Given below are maximum zone-centre phonon frequency without LO shift and mean nearest-neighbour distance of 14 crystals that contain hafnium, as calculated with PET-MAD-S 1.6 using UPET. The mean atomic mass is not a calculated result. It follows from the formula.

| crystal | structure | max. phonon at Γ, no LO shift (cm⁻¹) | mean nearest-neighbour distance (Å) | mean atomic mass (u) |
|---|---|---|---|---|
| Ba3HfSn2O9 | P-3m1 | 782.38 | 2.24 | 65 |
| Hf3Si4N7 | Immm | 750.62 | 1.96 | 53 |
| HfBeSi | P6_3/mmc | 738.41 | 2.34 | 72 |
| HfTiC2 | P6_3mc | 688.49 | 2.08 | 63 |
| HfO2 | P4_2/nmc | 685.69 | 2.06 | 70 |
| HfNb2V2N5 | R3m | 612.07 | 2.14 | 54 |
| Hf2MoN3 | P-3m1 | 584.64 | 2.21 | 82 |
| ZrHf2TiN4 | Pmm2 | 573.87 | 2.22 | 69 |
| ZrHf3N4 | Cmmm | 526.48 | 2.26 | 85 |
| HfTi3As3C | R3m | 487.96 | 2.46 | 70 |
| HfNb3Si4 | Pm | 453.90 | 2.50 | 71 |
| LiHfGe | I4/mmm | 428.41 | 2.70 | 86 |
| Hf4Te3SeS4 | R3m | 319.91 | 2.64 | 109 |
| HfCr2 | cubic Laves | 309.98 | 2.64 | 94 |

The mean nearest-neighbour distance ranges from 1.96 Å for Hf3Si4N7 to 2.70 Å for LiHfGe. A tendency is seen: as the mean nearest-neighbour distance rises, the mean atomic mass mostly rises with it. Against this trend, the mean atomic mass of HfTi3As3C (70 u) is lower than that of Hf2MoN3 (82 u), even though the mean nearest-neighbour distance of HfTi3As3C (2.46 Å) is larger than that of Hf2MoN3 (2.21 Å).